### Results for crystals of two elements: density of states near the Fermi level and Fermi velocity

This entry records the density of states near the Fermi level and Fermi velocity of 8 crystals of two elements. The values came from PBE+D2 calculations run in Quantum ESPRESSO 7.5. The crystal structures had been relaxed with PBEsol before these calculations. Mean atomic masses were taken from the formulas, not from the calculations.

```
crystal   structure  DOS within 0.2 eV of the Fermi level (states/eV per atom)  mean atomic mass (u)  mean Fermi velocity (×10⁵ m/s)
Ti2Ag        I4/mmm                                                       0.72                    68                            3.27
NbZn3    Cu3Au type                                                       0.34                    72                            5.54
Ni3P     Cu3Au type                                                       0.97                    52                            2.25
SiGe      NiAs type                                                       0.37                    50                           11.05
Mg2Ag        I4/mmm                                                       0.26                    52                           11.79
FeCo      CsCl type                                                       0.68                    57                            3.54
NaCd           Pmmn                                                       0.39                    68                            9.39
MnNi3    Cu3Au type                                                       0.99                    58                            2.68
```

At the top of the range for density of states near the Fermi level stood MnNi3 with 0.99 states/eV per atom, and at the bottom stood Mg2Ag with 0.26 states/eV per atom. A higher density of states near the Fermi level tended to go with a lower Fermi velocity in this table. SiGe and NbZn3 were one exception. Although SiGe had the higher density of states near the Fermi level (0.37 states/eV per atom, against 0.34 states/eV per atom for NbZn3), its Fermi velocity of 11.05 ×10⁵ m/s was higher than the 5.54 ×10⁵ m/s of NbZn3.